Each row of the table is one of 7 crystals that contain niobium, and the columns give its transverse speed of sound, density and mean nearest-neighbour distance. The numbers were calculated in GPAW with PBEsol.

```
crystal     structure  transverse speed of sound (km/s)  density (g/cm³)  mean nearest-neighbour distance (Å)
NbC       zinc blende                              3.26            6.328                               2.0755
TaNbC           P-3m1                              3.16           11.548                               2.1786
NbFeAs   half-Heusler                              3.53            8.282                               2.4421
Nb6SiPb          Pm-3                              2.84            9.445                               2.5853
NbAs           I4_1md                              3.37            8.133                               2.6019
NbW3             Cmmm                              2.80           16.662                               2.7256
TaNb3           Fm-3m                              2.02           10.887                               2.8343
```

The transverse speed of sound ranges from 2.02 km/s for TaNb3 to 3.53 km/s for NbFeAs. The transverse speed of sound and the density mostly move in opposite directions: a higher transverse speed of sound usually comes with a lower density. NbFeAs and NbC are an example where the tendency fails: the transverse speed of sound of NbFeAs is higher (3.53 km/s against 3.26 km/s), and still its density, 8.282 g/cm³, is higher than the 6.328 g/cm³ found for NbC.